Each of the 8 films that contain oxygen in the table was calculated with PW91 in VASP 6.6.1, and the columns give the resulting band gap and electron affinity. A prior relaxation with PBEsol provided the crystal structures for these calculations.

```
crystal       crystal structure    film  band gap (eV)  electron affinity (eV)
TiTaO4(110)              I4_1md   9.5 Å           0.17                   4.527
ZnO(10-10)             wurtzite  14.0 Å           0.86                   4.968
GeSnO4(010)              P2_1/c   7.0 Å           1.87                   6.280
SiO2(001)                rutile   4.0 Å           1.95                   5.038
HfTiO4(100)               I-4m2   7.8 Å           3.01                   3.878
YNbO4(010)                 P2/c  10.8 Å           3.13                   3.935
MgZr2O5(001)               Cmcm   5.2 Å           3.48                   2.011
HfSiO4(110)            I4_1/amd   9.3 Å           4.53                   3.428
```

In this table, the band gap tends to fall as the electron affinity rises. The tendency does not hold for GeSnO4(010) and TiTaO4(110). With 6.280 eV against 4.527 eV, GeSnO4(010) leads in electron affinity, while its band gap of 1.87 eV is larger than the 0.17 eV of TiTaO4(110). Of all entries, GeSnO4(010) has the largest electron affinity, 6.280 eV, and MgZr2O5(001) the smallest, 2.011 eV.